### Table of calculated mean nearest-neighbour distance and formation energy: crystals that contain cadmium

This table gives calculated values, not measured ones: the mean nearest-neighbour distance and formation energy of 11 crystals that contain cadmium, obtained with PET-OMat-S+D3(BJ) in UPET 0.3.1. The mean atomic mass column derives from the formula of each crystal, not from the calculations.

<table>
<tr><th>crystal</th><th>mean nearest-neighbour distance (Å)</th><th>formation energy (eV/atom)</th><th>mean atomic mass (u)</th></tr>
<tr><td>BeCdTeSe (Pmm2)</td><td>2.422</td><td>-0.4148</td><td>82.00</td></tr>
<tr><td>Cd4HgTe2Se3 (Cm)</td><td>2.689</td><td>-0.3895</td><td>114.23</td></tr>
<tr><td>CdHgCl4 (P-4m2)</td><td>2.538</td><td>-1.0387</td><td>75.80</td></tr>
<tr><td>ZnCd6Te6S (Cm)</td><td>2.691</td><td>-0.3941</td><td>109.82</td></tr>
<tr><td>BeCd5SeS5 (Cm)</td><td>2.401</td><td>-0.6787</td><td>67.53</td></tr>
<tr><td>ZnCd3TeSe2S (Amm2)</td><td>2.567</td><td>-0.4936</td><td>90.03</td></tr>
<tr><td>Zn2CdSe2S (Imm2)</td><td>2.437</td><td>-0.6662</td><td>72.20</td></tr>
<tr><td>Cd5PbTeSe3S2 (Cm)</td><td>2.625</td><td>-0.4912</td><td>99.82</td></tr>
<tr><td>Cd2SeS (Pmc2_1)</td><td>2.570</td><td>-0.6151</td><td>83.96</td></tr>
<tr><td>Cd4HgTe3Se2 (Imm2)</td><td>2.744</td><td>-0.3573</td><td>119.10</td></tr>
<tr><td>MgCd6Hg5Te6S6 (P31m)</td><td>2.630</td><td>-0.3626</td><td>110.82</td></tr>
</table>

Of all entries, Cd4HgTe3Se2 reaches the highest formation energy (-0.3573 eV/atom), while CdHgCl4 shows the lowest (-1.0387 eV/atom). Ranking the crystals by mean atomic mass and by formation energy gives broadly similar orders, with a higher mean atomic mass usually meaning a higher formation energy. Counter to this tendency, the formation energy of ZnCd3TeSe2S (-0.4936 eV/atom) is lower than that of BeCdTeSe (-0.4148 eV/atom), even though the mean atomic mass of ZnCd3TeSe2S is higher (90.03 u vs 82.00 u). Averaged over the 7 crystals that contain tellurium, the formation energy is -0.4147 eV/atom, compared with -0.7497 eV/atom for the rest.